For 11 crystals of four elements, I ran PBEsol calculations in VASP 6.6.1 and collected the minimum direct gap, density and volume per atom in the table below.

```
crystal               minimum direct gap (eV)  density (g/cm³)  volume per atom (Å³)
CsRbZrCl6 (F-43m)                       3.609            3.235                 29.79
Mg6TeSe3S2 (C2)                         2.311            3.069                 25.90
InCuPCl (I2_12_12_1)                    0.411            4.468                 22.74
AlIn2B2P5 (Cm)                          0.208            4.023                 17.88
BaSrZnO3 (Imm2)                         0.959            5.780                 16.20
HfSiGeO6 (P1)                           4.543            4.359                 15.88
Ba3HfPb2O9 (Amm2)                       0.369            8.345                 15.24
PbSbAsO6 (P-31c)                        2.380            6.716                 13.73
HfTi2Pb3O9 (Cm)                         2.456            8.898                 12.94
Zr2HfSiO8 (P2/m)                        2.518            6.264                 11.42
Sc2In3B3N8 (Pm)                         0.913            5.366                 11.20
```

HfSiGeO6 has the largest minimum direct gap in the table at 4.543 eV, and AlIn2B2P5 the smallest minimum direct gap at 0.208 eV. Sorting by density does not put the minimum direct gap in any recognizable order. The mean minimum direct gap is 0.511 eV among the 3 crystals that contain indium and 2.393 eV among the others.